For 11 point defects in crystals that contain selenium, the change in volume per atom and distance to the site's neighbours were computed at the PBE+D3(BJ) level in GPAW 26.7.0 and are listed here.

```
crystal      crystal structure                                                                defect  change in volume (%)  mean distance to neighbours (Å)
HfPtSe4                  P-3m1                                            La-doped, cell of 24 atoms                   6.9                             2.91
Ga6In2TeSe7               P3m1                                                              16.7% Sn                   1.3                             2.85
VSbSe4                   P-6m2                                            Ti-doped, cell of 24 atoms                   0.7                             2.58
Ga3InSe4                  P3m1                                            Ge-doped, cell of 32 atoms                   0.5                             2.55
WTeSe                     P3m1                                            Nb-doped, cell of 36 atoms                   0.2                             2.59
TaMoSe2S2                 P3m1                      25% Cl, −1.5% biaxial strain in the (0001) plane                   0.2                             2.54
InSe                     P-6m2  Sn-doped, +1.5% biaxial strain in the (0001) plane, cell of 32 atoms                   0.0                             2.77
Ga3InTeSe3                  P1                                            Si-doped, cell of 32 atoms                  -0.4                             2.41
GaInTeSe                 P-6m2                                                                25% Si                  -0.4                             2.56
TaSe2                CdI2 type                      11.1% Al, −3% biaxial strain in the (0001) plane                  -0.4                             2.50
GaSe                    P6_3mc                                            Zn-doped, cell of 48 atoms                  -0.8                             2.44
```

The largest change in volume per atom in the table was found for La-doped HfPtSe4, at 6.9 %. The smallest change in volume per atom was that of Zn-doped GaSe, at -0.8 %. On the whole, the distance to the site's neighbours tended to be larger where the change in volume per atom was larger. An exception to this was found in Ge-doped Ga3InSe4 compared with Sn-doped InSe: 0.5 % against 0.0 % for the change in volume per atom, which is larger for Ge-doped Ga3InSe4, but 2.55 Å against 2.77 Å for the distance to the site's neighbours, which is smaller for Ge-doped Ga3InSe4. Likewise, TaMoSe2S2 with 25% Cl had a larger change in volume per atom than GaInTeSe with 25% Si, 0.2 % as opposed to -0.4 %, while the distance to the site's neighbours of TaMoSe2S2 with 25% Cl was smaller than that of GaInTeSe with 25% Si, 2.54 Å as opposed to 2.56 Å.